### Crystals of space group I-4 compared by effective electron mass, band gap and volume per atom

Below are 12 crystals of space group I-4 with their effective electron mass, band gap and volume per atom. The values come from PBEsol+D3 calculations in SIESTA 5.4.2.

```
crystal     electron mass (mₑ)  band gap (eV)  volume per atom (Å³)
In2HgTe4                  0.05           0.51                 33.32
AlIn2BN4                  0.22           1.57                 11.12
Zn5Te4Se                  0.09           1.36                 26.82
Al2AgAuS4                 0.19           1.55                 20.27
GaAg2BSe4                 0.11           1.08                 21.30
ZnCdSi2As4                0.08           1.00                 22.39
Cd5Te4Se                  0.06           0.78                 32.13
In2HgSe4                  0.06           0.49                 27.28
Mg5Te4Se                  0.17           2.51                 31.46
GaAg2BTe4                 0.09           0.97                 26.46
Ga5Sb4P                   0.02           0.33                 26.55
In2HgS4                   0.14           1.10                 24.21
```

AlIn2BN4 has the largest effective electron mass in the table (0.22 mₑ) and Ga5Sb4P the smallest (0.02 mₑ). Where the effective electron mass is larger, the band gap is mostly larger too. Compare GaAg2BSe4 with Zn5Te4Se: the effective electron mass is 0.11 mₑ and 0.09 mₑ respectively, so GaAg2BSe4 has the larger effective electron mass, yet its band gap is smaller (1.08 eV against 1.36 eV). In the series In2HgS4 0.14 mₑ, In2HgSe4 0.06 mₑ, In2HgTe4 0.05 mₑ, only one element changes, going down a group, and the effective electron mass falls at each step.